### Computed outward shift of the neighbours and defect formation energy of point defects in crystals that contain tellurium

The calculations covered 10 point defects in crystals that contain tellurium. They were done in UPET with PET-MAD-S 1.6+D3(BJ). The table records the outward shift of the neighbours and defect formation energy for each.

| crystal | crystal structure | defect | mean outward shift of neighbours (Å) | defect formation energy (eV) |
|---|---|---|---|---|
| Sb4Te3Se3 | C2/m | Se-on-Te antisite (6-fold site), cell of 30 atoms | -0.071 | -0.3 |
| Sb2TeSe2 | R-3m | Sb-on-Se antisite, cell of 35 atoms | -0.064 | 0.7 |
| CuAgHgGeTe4 | I-4 | Ge-on-Ag antisite, cell of 32 atoms | 0.110 | 1.1 |
| InSb3Te3Se3 | P1 | Se-on-Sb antisite (site 3 of 3), cell of 30 atoms | 0.151 | 1.2 |
| Sb4Te3S3 | – | Te vacancy (6-fold site), sheet, cell of 19 atoms | -0.102 | 1.3 |
| Cd5HgTe6 | P3m1 | Te vacancy (site 1 of 6), cell of 35 atoms | -0.111 | 1.7 |
| BiSbTe3 | Cm | Bi vacancy (site 1 of 3), cell of 29 atoms | 0.026 | 1.8 |
| CdHg3Te4 | R3m | Te vacancy (site 3 of 4), cell of 31 atoms | -0.604 | 2.0 |
| ZnCdTe2 | P3m1 | Zn vacancy, cell of 35 atoms | -0.140 | 2.3 |
| Zn5CdTe6 | Cm | Te vacancy (site 5 of 6), cell of 23 atoms | -0.160 | 3.2 |

- The defect formation energy was highest for the Te vacancy in Zn5CdTe6 (3.2 eV) and lowest for the Se-on-Te antisite in Sb4Te3Se3 (-0.3 eV).
- Defect formation energy and outward shift of the neighbours tended to move in opposite directions. A higher defect formation energy usually came with a smaller outward shift of the neighbours.
- The tendency failed for the Se-on-Sb antisite in InSb3Te3Se3 and the Se-on-Te antisite in Sb4Te3Se3. The Se-on-Sb antisite in InSb3Te3Se3 had a higher defect formation energy (1.2 eV against -0.3 eV). But its outward shift of the neighbours of 0.151 Å was larger than the -0.071 Å of the Se-on-Te antisite in Sb4Te3Se3.
- The mean defect formation energy was 0.5 eV for the 3 crystals that contain selenium. It was 1.9 eV for all other crystals.

The defects were neutral. Their energies were taken for atoms exchanged with the pure elements.